For 8 crystals of space group R-3c that contain oxygen, the minimum direct gaps were computed with PBEsol. The program used was VASP 6.6.1. The table summarises the results. It should be mentioned that the crystal structures were taken from an earlier relaxation with PBE. We should point out that the mean atomic mass is simply obtained from the formula and was not calculated.

| crystal | minimum direct gap (eV) | mean atomic mass (u) |
|---|---|---|
| AlBO3 | 5.82 | 17.16 |
| Sc2O3 | 4.20 | 27.58 |
| ScBO3 | 4.11 | 20.75 |
| GaBO3 | 3.74 | 25.71 |
| LuScO3 | 3.42 | 53.58 |
| InBO3 | 3.00 | 34.73 |
| In2O3 | 0.98 | 55.53 |
| Rh2O3 | 0.77 | 50.76 |

There is a general tendency for the minimum direct gap to be smaller where the mean atomic mass is higher. The tendency does not hold for every pair. Compare Sc2O3 and ScBO3: Sc2O3 has the higher mean atomic mass (27.58 u against 20.75 u), while its minimum direct gap is larger (4.20 eV against 4.11 eV). In the series AlBO3 5.82 eV, GaBO3 3.74 eV, InBO3 3.00 eV, a single element is replaced by the next one down its group, and each replacement lowers the minimum direct gap.